**Calculated density and degree of spin polarisation near the Fermi level for crystals of space group R-3m**

VASP 6.6.1 calculations at the PBE level provide the density and degree of spin polarisation near the Fermi level listed here for 9 crystals of space group R-3m.

\begin{tabular}{lrr}
\hline
crystal & density (g/cm³) & degree of spin polarisation (\%) \\
\hline
Al2Co2Cu & 6.12 & 50.8 \\
GdYAs2 & 6.54 & 22.6 \\
Lu2Al3Fe & 7.34 & 23.5 \\
Fe4CoNi2 & 8.22 & 72.7 \\
CrNi3 & 8.60 & 24.8 \\
NiAg & 9.64 & 52.2 \\
Co2NiRh & 9.69 & 60.6 \\
Hf3V2N5 & 11.09 & 21.4 \\
FeAu & 13.72 & 69.8 \\
\hline
\end{tabular}

With 13.72 g/cm³, FeAu has the highest density listed, while Al2Co2Cu has the lowest at 6.12 g/cm³. In these data, density and degree of spin polarisation near the Fermi level do not appear to be related in any clear way.